Calculations with MACE-MPA-0 in MACE give the density, volume per atom and formation energy for each of the 14 crystals that contain tungsten in the table.

```
crystal     structure  density (g/cm³)  volume per atom (Å³)  formation energy (eV/atom)
Zr3NbWMoN6         Cm            8.747                 11.56                      −0.945
TaWN2            P3m1           13.370                 12.20                      −0.470
Zn3WN4         Pmn2_1            7.222                 12.53                      −0.292
TiNi2W         P4/mmm           10.899                 13.30                      −0.092
Ni4WMo3         P-6m2           10.994                 13.34                       0.148
Ti2CoWSi4          Pm            6.842                 13.68                      −0.436
TiWMoSi3         Amm2            8.026                 14.20                      −0.337
VW           I4_1/amd           13.017                 14.98                      −0.079
PdWGe           P-62m           13.409                 14.98                       0.061
NbPtIrW          Pmm2           17.602                 15.66                      −0.426
W3Mo2            C2/m           15.537                 15.89                      −0.002
AgW4           I4/mmm           17.116                 16.36                       0.443
ZrTiW12          Cmmm           16.950                 16.41                       0.010
WMoSb2          P-6m2           11.088                 19.59                       0.482
```

The largest volume per atom belongs to WMoSb2, at 19.59 Å³. The smallest volume per atom belongs to Zr3NbWMoN6, at 11.56 Å³. The formation energy mostly follows the volume per atom: crystals with a larger volume per atom generally show a higher formation energy. Not every pair follows the tendency. NbPtIrW has the larger volume per atom (15.66 Å³, compared with 13.34 Å³ for Ni4WMo3), yet its formation energy is lower (−0.426 eV/atom, compared with 0.148 eV/atom). A mean volume per atom of 12.10 Å³ is found for the 3 crystals that contain nitrogen, against 15.31 Å³ for the remaining ones.